## Maximum gap near the Fermi level and maximum atomic spin moment of point defects in crystals that contain nitrogen, calculated values

Calculated values of the maximum gap near the Fermi level and maximum atomic spin moment are reported here for 10 point defects in crystals that contain nitrogen. All calculations used PBE as implemented in CP2K. The structures used here are those obtained from an earlier relaxation with LDA.

| crystal | crystal structure | defect | max. gap near the Fermi level (eV) | max. spin moment of an atom (μB) |
|---|---|---|---|---|
| Si5GeN8 | Pm | C-doped, cell of 42 atoms | 2.5 | 0.7 |
| Si3Ge3N8 | C2 | B-doped, cell of 28 atoms | 3.1 | 0.2 |
| Mg2SiGeN4 | Pc | N vacancy (site 4 of 4), cell of 31 atoms | 1.9 | 0.4 |
| Si3N4 | P6_3/m | C-doped, cell of 28 atoms | 2.5 | 0.8 |
| H4NF | P6_3mc | 25% O | 5.1 | 0.8 |
| MgGeN2 | Pna2_1 | C-doped, cell of 32 atoms | 1.9 | 0.8 |
| MgSiN2 | Pna2_1 | C-doped, cell of 32 atoms | 3.2 | 0.7 |
| AlN | wurtzite | Al vacancy, cell of 35 atoms | 3.3 | 0.7 |
| Ga2InN3 | P3m1 | Fe-doped, cell of 24 atoms | 0.2 | 3.9 |
| TiSiN2O | P2_1 | N vacancy (next to 1 Si and 2 Ti), cell of 29 atoms | 1.6 | 0.6 |

The maximum gap near the Fermi level and the maximum atomic spin moment of these crystals do not appear to be related in any systematic way. Among the crystals listed, H4NF with 25% O has the largest maximum gap near the Fermi level (5.1 eV) and Fe-doped Ga2InN3 the smallest (0.2 eV).